**Computed density of states near the Fermi level and substitution energy of lithium-doped crystals**

We report the density of states near the Fermi level and substitution energy of 19 lithium-doped crystals. All values were obtained from r2SCAN calculations performed with VASP 6.6.1.

| crystal | crystal structure | defect | DOS within 0.4 eV of the Fermi level (states/eV per atom) | substitution energy (eV) |
|---|---|---|---|---|
| CdSnB4 | Pmmm | Li-doped, cell of 24 atoms | 0.247 | -1.9 |
| Si2GeC | Pmm2 | Li-doped, cell of 32 atoms | 0.256 | -0.5 |
| AgAu3 | I4/mmm | Li-doped, cell of 32 atoms | 0.266 | -1.1 |
| Mg6GaCu | Amm2 | Li-doped, cell of 32 atoms | 0.306 | -0.3 |
| In2Au | antifluorite | Li-doped, cell of 24 atoms | 0.310 | 0.6 |
| Al2Cu | I4/mcm | Li-doped, cell of 24 atoms | 0.325 | 0.7 |
| MgCuSn | half-Heusler | Li-doped, cell of 24 atoms | 0.337 | 0.2 |
| AuSb2 | Pa-3 | Li-doped, cell of 24 atoms | 0.384 | 0.0 |
| W | bcc | Li-doped, cell of 32 atoms | 0.397 | 1.6 |
| GeSb2Te4 | R-3m | Li-doped, cell of 28 atoms | 0.413 | -1.4 |
| LaMgGa | P-62m | Li-doped, cell of 27 atoms | 0.418 | 0.2 |
| CdO | rock salt | Li-doped, cell of 32 atoms | 0.423 | 0.1 |
| Mg3Sc2Ru | P4/mmm | Li-doped, cell of 54 atoms | 0.426 | 0.0 |
| Ba3Al3Ga2 | P6_3/mmc | Li-doped, cell of 32 atoms | 0.437 | 1.4 |
| IrO2 | P4_2/mnm | Li-doped, cell of 24 atoms | 0.460 | -1.1 |
| CoPtO2 | R-3m | Li-doped, cell of 28 atoms | 0.464 | -0.7 |
| YZn | CsCl type | Li-doped, cell of 32 atoms | 0.801 | 0.8 |
| Ta3Nb | Fm-3m | Li-doped, cell of 32 atoms | 1.182 | 1.5 |
| Pd | fcc | Li-doped, cell of 27 atoms | 1.554 | -1.2 |

For the crystals listed, the substitution energy shows no evident dependence on the density of states near the Fermi level. The density of states near the Fermi level of Li-doped GeSb2Te4 (0.413 states/eV per atom) is close to that of Li-doped LaMgGa (0.418 states/eV per atom), whereas their substitution energy values, -1.4 eV and 0.2 eV, are distinctly different. Among the crystals considered, Li-doped W has the highest substitution energy (1.6 eV), while Li-doped CdSnB4 has the lowest (-1.9 eV).

All defects are neutral, and their energies refer to the exchange of atoms with the pure elements.